Computed distance to the site's neighbours and change in volume per atom across point defects in crystals that contain nickel

For 15 point defects in crystals that contain nickel we calculated the distance to the site's neighbours and change in volume per atom with PET-OMat-S in UPET, and the results are in the table below.

```
crystal      crystal structure                      defect  mean distance to neighbours (Å)  change in volume (%)
Zn3Ni3Au2                P-4m2                      25% Li                             2.67                 −2.12
CoNiSiGe                Pmn2_1                    12.5% Ga                             2.64                  2.16
TiNiPt2Si4                  Pm                    6.25% Al                             2.60                  0.42
CoNi3Si4                    R3  Pt-doped, cell of 32 atoms                             2.52                  2.37
NiO                  rock salt                    6.25% Cu                             2.13                  0.06
Ti4NiRu5                P4/mmm                       5% Fe                             2.75                 −0.29
Ni3PtSi2Ge2               Amm2  Zn-doped, cell of 32 atoms                             2.69                  1.75
Fe2CoNi                   Pmm2  Al-doped, cell of 24 atoms                             2.54                 −0.52
MnNi2Sb                Heusler  Ge-doped, cell of 32 atoms                             2.49                 −1.52
Ni3Cu3Sn2                 Pmm2  Pt-doped, cell of 32 atoms                             2.73                  0.92
Ti2CoNiSi8                Cmmm  Sc-doped, cell of 24 atoms                             2.73                  1.90
CoNi2Si6                  Immm                    16.7% Ge                             2.39                  3.14
Ni8Ge                   I4/mmm  Cu-doped, cell of 27 atoms                             2.51                  0.29
Fe2Co3Ni3                 Pmmm  Au-doped, cell of 32 atoms                             2.59                  2.24
NiAs2                     Pnnm  Pd-doped, cell of 24 atoms                             2.50                  2.05
```

We see no clear connection between the distance to the site's neighbours and the change in volume per atom here. Of all crystals in the table, CoNi2Si6 with 16.7% Ge has the largest change in volume per atom (3.14 %) and Zn3Ni3Au2 with 25% Li the smallest change in volume per atom (−2.12 %).